Results for crystals of space group P6_3/m: band gap and lattice parameter a

Values of band gap and lattice parameter a were calculated for 10 crystals of space group P6_3/m using r2SCAN in GPAW and are tabulated here.

| crystal | band gap (eV) | a (Å) |
|---|---|---|
| Ge3As4 | 0.00 | 10.380 |
| Ge3P4 | 0.00 | 10.023 |
| Ta3Te4 | 0.00 | 10.774 |
| Nb3Te4 | 0.00 | 10.780 |
| V3S4 | 0.00 | 9.107 |
| BBr3 | 0.26 | 9.277 |
| Sn3N4 | 0.57 | 8.823 |
| BiBr3 | 3.02 | 9.286 |
| LaBr3 | 3.61 | 8.070 |
| Si3N4 | 5.04 | 7.621 |

The band gap mostly decreases as the lattice parameter a increases, with some exceptions. Compare BiBr3 and V3S4: the lattice parameter a is 9.286 Å for BiBr3 and 9.107 Å for V3S4, so BiBr3 has the larger lattice parameter a. Its band gap is nevertheless larger, at 3.02 eV against 0.00 eV. Across the table, Nb3Te4 is at the top end of the lattice parameter a range with 10.780 Å, and Si3N4 is at the bottom end with 7.621 Å. BBr3 and BiBr3 have nearly the same lattice parameter a (9.277 Å and 9.286 Å) but clearly different band gap (0.26 eV and 3.02 eV).